This table records the effective hole mass and band gap calculated for 6 crystals of three elements. Quantum ESPRESSO was used with LDA throughout. Before these calculations, all structures had been relaxed with HSE06. The mean atomic mass was taken from the formula and was not calculated.

```
crystal           hole mass (mₑ)  mean atomic mass (u)  band gap (eV)
MgTiO3 (R3c)                1.87                  24.0          3.474
Ca2GeO4 (I4/mmm)            1.23                  31.0          3.252
CdSiAs2 (I-42d)             0.08                  72.6          0.425
CaHfN2 (P4/nmm)             0.59                  61.6          1.725
ZnGeO3 (R-3)                2.23                  37.2          2.473
HfPbN2 (P4/nmm)             0.25                 103.4          0.678
```

Of the crystals in the table, ZnGeO3 had the largest effective hole mass, at 2.23 mₑ, and CdSiAs2 the smallest, at 0.08 mₑ. Where the band gap was larger, the effective hole mass was usually larger too.

One counterexample was MgTiO3, whose band gap of 3.474 eV was larger than that of ZnGeO3, at 2.473 eV. Its effective hole mass, 1.87 mₑ, was nevertheless smaller than the 2.23 mₑ found for ZnGeO3. Of the crystals in the table, 3 contain oxygen. Their effective hole mass averaged 1.78 mₑ, whereas the others averaged 0.31 mₑ. Measured band gaps are usually larger than those calculated with LDA.